Collected below are the effective hole mass and minimum direct gap of 6 crystals that contain oxygen, obtained from PBEsol calculations carried out with FLEUR MaX-R8.1. Geometries were taken from an earlier relaxation with HSE06. Only the mean atomic mass is independent of the calculations. It is obtained from the formula of each crystal.

```
crystal	mean atomic mass (u)	hole mass (mₑ)	minimum direct gap (eV)
CaO (rock salt)	28	0.827	3.925
Ca2ZrO4 (I4/mmm)	34	1.373	3.396
AlCuO2 (R-3m)	31	2.145	2.512
TiO2 (I4_1/amd)	27	1.411	2.451
ScAuO2 (R-3m)	68	0.363	1.860
MgNiO3 (R-3)	26	4.172	1.275
```

Of the crystals listed, MgNiO3 has the largest effective hole mass, at 4.172 mₑ, and ScAuO2 the smallest, at 0.363 mₑ. A higher mean atomic mass generally goes along with a smaller effective hole mass in this table. Counter to this trend, the mean atomic mass of Ca2ZrO4 (34 u) is higher than that of CaO (28 u), and yet the effective hole mass of Ca2ZrO4 (1.373 mₑ) is larger than that of CaO (0.827 mₑ).